# Fermi velocity and density of states near the Fermi level for crystals that contain nickel

The table below lists the Fermi velocity and density of states near the Fermi level of 6 crystals that contain nickel, calculated with AM05 in Elk. These values refer to structures relaxed beforehand with r2SCAN. The mean atomic mass is not a result of the calculations. It follows directly from the formula.

| crystal | structure | mean atomic mass (u) | mean Fermi velocity (×10⁵ m/s) | DOS within 0.2 eV of the Fermi level (states/eV per atom) |
|---|---|---|---|---|
| In2Ni | P4/mmm | 96.1 | 7.2 | 0.5 |
| NiAuSn2 | P-3m1 | 123.3 | 7.3 | 0.4 |
| AlNi | Cmcm | 42.8 | 6.1 | 0.4 |
| NiB | Cmcm | 34.8 | 4.4 | 0.3 |
| MnAlNi2 | Heusler | 49.8 | 4.2 | 0.7 |
| NiRuSi2 | P4/mmm | 54.0 | 4.7 | 0.3 |

On the whole, the Fermi velocity follows the mean atomic mass: where the mean atomic mass is higher, the Fermi velocity is usually higher too. An exception is MnAlNi2: its mean atomic mass (49.8 u) is higher than that of AlNi (42.8 u), yet its Fermi velocity (4.2 ×10⁵ m/s) is lower than that of AlNi (6.1 ×10⁵ m/s). MnAlNi2 shows the lowest Fermi velocity (4.2 ×10⁵ m/s), and NiAuSn2 the highest (7.3 ×10⁵ m/s).